# Calculated band gaps of crystals that contain silver

Here we look at 10 crystals that contain silver. Their band gaps were calculated with r2SCAN, using Quantum ESPRESSO 7.5, and are collected in the table. Before these calculations, the structures were relaxed with a different method, PBEsol. The mean atomic mass is taken from the formula, not computed in the calculations.

```
crystal             band gap (eV)  mean atomic mass (u)
LiNb2AgO6 (R3)              2.498                    40
LiAgS2 (Pnnm)               0.541                    45
Ag2CO3 (P2_1/m)             0.764                    46
CrAgS2 (P-3m1)              0.636                    56
ScTa2AgO7 (P4/mmm)          1.763                    57
CsAgCl2 (P4/nmm)            2.839                    78
VAg4 (C2/m)                 0.000                    96
AgMo3 (P4/mmm)              0.000                    99
NbAg4 (I4/m)                0.000                   105
Ni2AgAu (Pmm2)              0.000                   106
```

Crystals with a larger band gap mostly have a lower mean atomic mass. A case that runs against it is CsAgCl2, whose band gap of 2.839 eV exceeds the 0.541 eV of LiAgS2, while its mean atomic mass of 78 u is higher than the value for LiAgS2, 45 u. The 3 crystals that contain oxygen have a mean band gap of 1.675 eV. The others have a mean of 0.574 eV.